# Crystals of space group P6_3/mmc: calculated formation energy and volume per atom

For 7 crystals of space group P6_3/mmc, the table gives the formation energy and volume per atom as we calculate them with PBE, using VASP.

```
crystal	formation energy (eV/atom)	volume per atom (Å³)
Zr9CoMo4	-0.13	20.15
Hf9NiMo4	-0.19	19.65
Hf9Mn3MoP	-0.27	18.58
Ir2Si	-0.31	13.91
TaC	-0.47	13.21
Ti4AlN3	-1.48	11.39
MgO	-2.69	11.33
```

Sorted by formation energy, the crystals stand in exactly the same order as sorted by volume per atom, without exception. Among the crystals that contain molybdenum, 3 in all, the mean formation energy is -0.20 eV/atom. For the rest it is -1.24 eV/atom. The formation energy is highest for Zr9CoMo4, at -0.13 eV/atom, and lowest for MgO, at -2.69 eV/atom.